**Mean nearest-neighbour distance, density and density of states near the Fermi level across a set of crystals of space group R3m**

The values in this table were calculated, not taken from elsewhere: mean nearest-neighbour distance, density and density of states near the Fermi level for 10 crystals of space group R3m, from PBEsol runs in the unnamed code. The mean atomic mass was derived from the formula rather than from the runs.

```
crystal      mean atomic mass (u)  mean nearest-neighbour distance (Å)  density (g/cm³)  DOS within 0.2 eV of the Fermi level (states/eV per atom)
GaIn2B2P5                    47.6                                2.167              4.3                                                      0.068
Li4In2CoAu                   64.2                                2.641              6.9                                                      0.531
LiAu2Sn2Pb                  140.9                                2.758              9.9                                                      0.477
Ga3InBBi5                   138.0                                2.650              7.5                                                      0.162
GaIn2As2P5                   60.4                                2.408              4.4                                                      0.114
Al2In2SbAs5                  78.0                                2.562              4.8                                                      0.272
Ti3NbCN3                     36.3                                2.118              6.2                                                      0.376
Pt4Si3Ge                    117.2                                2.492             13.0                                                      0.214
Zr2CN                        52.1                                2.148              5.6                                                      0.390
ZrTaSiC                      78.1                                2.336              8.8                                                      0.607
```

There was a general tendency for a larger mean nearest-neighbour distance to go with a higher mean atomic mass. Li4In2CoAu and Pt4Si3Ge did not fit this. The mean nearest-neighbour distance of Li4In2CoAu was larger (2.641 Å against 2.492 Å), but its mean atomic mass was lower, 64.2 u against 117.2 u. A close pair in mean nearest-neighbour distance was Li4In2CoAu and Ga3InBBi5, at 2.641 Å and 2.650 Å. Their mean atomic mass was not close at all: 64.2 u and 138.0 u. These results said nothing about whether each crystal can actually be made. Some of them exist only on paper.